Films that contain selenium: ionisation energy, electron affinity and band gap

This table gives calculated ionisation energy, electron affinity and band gap of 14 films that contain selenium. The calculations were done with LDA in SIESTA 5.4.2. Structure relaxation had been done beforehand with PBEsol.

```
crystal           crystal structure                     film  ionisation energy (eV)  electron affinity (eV)  band gap (eV)
MgSe(10-10)                wurtzite                    3.7 Å                     6.3                    3.10           3.16
Mg4TeSe3(010)                    Cm                    6.4 Å                     5.9                    3.45           2.43
Pb5SeS4(010)                   Immm                   11.9 Å                     4.7                    3.60           1.06
Si7Se2O12(0001)                   –  13 Å, Se at the surface                     6.6                    4.25           2.32
Zn2SeS(010)                      Cm                    7.8 Å                     6.1                    3.45           2.64
Zn3BeSeS3(11-20)                R3m                    5.6 Å                     6.1                    3.92           2.22
Cd3Hg2Se5(100)                I-4m2                    8.7 Å                     5.8                    4.73           1.09
GeSnTeSe(11-20)                 R3m                    8.4 Å                     4.8                    4.20           0.63
Ag2Se(100)               P2_12_12_1                    9.0 Å                     5.5                    4.57           0.96
BaTiAg2Se4(001)                I222                    8.4 Å                     5.6                    4.53           1.08
Cd2TeSe(11-20)                 P3m1                   13.3 Å                     5.5                    4.35           1.16
TeSe5(100)                       C2                   15.8 Å                     5.6                    5.32           0.32
ZnCdSe2(010)                     Cm                    4.1 Å                     6.1                    3.49           2.62
Ga2Se3(010)                      Cc                   17.5 Å                     5.5                    4.30           1.17
```

Electron affinity and band gap mostly change in opposite directions, with larger electron affinities going along with smaller band gaps. Cd3Hg2Se5(100) and GeSnTeSe(11-20) go against this. Cd3Hg2Se5(100) has the larger electron affinity (4.73 eV against 4.20 eV), yet its band gap, 1.09 eV, is larger than that of GeSnTeSe(11-20), 0.63 eV.

The electron affinity ranges from 3.10 eV for MgSe(10-10) to 5.32 eV for TeSe5(100). For Si7Se2O12(0001) the electron affinity is 4.25 eV, for GeSnTeSe(11-20) it is 4.20 eV, almost the same. The band gap, by contrast, is 2.32 eV for Si7Se2O12(0001) and 0.63 eV for GeSnTeSe(11-20).